Calculated values of minimum optical phonon frequency and density follow for 12 crystals of two elements. Method: EAM. Program: LAMMPS 22 Jul 2025.

| crystal | min. optical phonon at Γ (cm⁻¹) | density (g/cm³) |
|---|---|---|
| AlAg (P2_13) | 38 | 6.38 |
| Fe5Ni (P-3m1) | 51 | 8.01 |
| TiMo2 (P2_1/m) | 108 | 8.16 |
| Co3Ag (P-6m2) | 70 | 9.24 |
| AgMo3 (Pm-3n) | 128 | 9.91 |
| Fe4Pt (I4/mmm) | 123 | 11.91 |
| Ag3Pt (Cu3Au type) | 103 | 13.52 |
| Ta3Ni4 (R-3) | 58 | 13.85 |
| Ag5Pt3 (Pm) | 59 | 14.62 |
| W4Mo3 (I4/mmm) | 81 | 15.27 |
| TaW3 (Fm-3m) | 168 | 18.69 |
| PdPt4 (R-3m) | 43 | 19.71 |

There is no clear trend between the density and the minimum optical phonon frequency here.